Survey of band gap and volume per atom across crystals with the half-Heusler structure that contain antimony

Calculations with MS2 in GPAW give the band gap and volume per atom of 6 crystals with the half-Heusler structure that contain antimony. The table collects the results.

```
crystal  band gap (eV)  volume per atom (Å³)
ScNiSb           0.261                18.395
YNiSb            0.342                20.654
TaFeSb           0.891                16.945
LuNiSb           0.248                19.488
VFeSb            0.799                15.703
NbFeSb           0.727                17.035
```

Crystals with a larger volume per atom tend to have a smaller band gap. The rule is not strict. YNiSb is an exception. Its volume per atom is larger than that of ScNiSb (20.654 Å³ against 18.395 Å³). Yet its band gap, 0.342 eV, is larger than that of ScNiSb, 0.261 eV. At the top of the range lies YNiSb, with a volume per atom of 20.654 Å³. At the bottom lies VFeSb, with 15.703 Å³.